Calculated values only: transverse speed of sound and minimum optical phonon frequency of 11 crystals of space group P-3m1, obtained with UPET 0.3.1 at the PET-MAD-S 1.6 level. No calculation lies behind the mean atomic mass. It is fixed by the composition in the formula.

| crystal | transverse speed of sound (km/s) | mean atomic mass (u) | min. optical phonon at Γ (cm⁻¹) |
|---|---|---|---|
| TiAlWC | 3.7 | 67.7 | 84.7 |
| Al2GaInSe6 | 1.9 | 71.2 | 20.9 |
| BaCa2Sb2 | 2.2 | 92.2 | 74.0 |
| TaNbC2 | 3.4 | 74.5 | 122.9 |
| NaLiNb2O4 | 4.1 | 35.0 | 71.6 |
| Ba3SeS2 | 2.4 | 92.5 | 62.6 |
| Mg3Se2S | 3.6 | 43.8 | 95.0 |
| Zr3C2 | 3.5 | 59.5 | 117.7 |
| NaLiV2O4 | 5.0 | 24.5 | 98.6 |
| HfTa2N3 | 2.6 | 97.1 | 91.8 |
| NaLiTa2O4 | 3.4 | 57.0 | 56.0 |

Between Al2GaInSe6 (1.9 km/s) and NaLiV2O4 (5.0 km/s) lies the whole spread of transverse speed of sound in this table. Broadly, where the mean atomic mass is higher, the transverse speed of sound is lower. Not every pair fits. HfTa2N3 has 97.1 u for the mean atomic mass and Al2GaInSe6 has 71.2 u, but the transverse speed of sound of HfTa2N3 (2.6 km/s) is higher than that of Al2GaInSe6 (1.9 km/s). The 3 crystals that contain sodium have a mean transverse speed of sound of 4.2 km/s. The others average 2.9 km/s.

Calculations of this kind do not show whether all of these crystals can be made. Some exist only on paper.